I computed ionisation energy, band gap and electron affinity for 6 films with (110) faces with LDA, using PySCF. The results are in the table. I relaxed all crystal structures with PBE before these calculations.

```
crystal     crystal structure    film  ionisation energy (eV)  band gap (eV)  electron affinity (eV)
CaSe(110)           rock salt  10.5 Å                     4.4           1.50                     2.9
AlSb(110)         zinc blende   8.8 Å                     5.1           0.79                     4.3
InAs(110)         zinc blende  10.9 Å                     5.0           0.48                     4.5
BAs(110)          zinc blende  10.2 Å                     5.3           0.48                     4.8
SnSeS(110)               Imma  10.8 Å                     6.0           0.42                     5.6
BP(110)           zinc blende  11.3 Å                     5.7           0.20                     5.5
```

The electron affinity and the ionisation energy tend to rise together in this table. Compare InAs(110) and AlSb(110). The electron affinity of InAs(110) is larger (4.5 eV against 4.3 eV), but its ionisation energy, 5.0 eV, is lower than that of AlSb(110), 5.1 eV. SnSeS(110) has the largest electron affinity in the table, 5.6 eV. CaSe(110) has the smallest, 2.9 eV.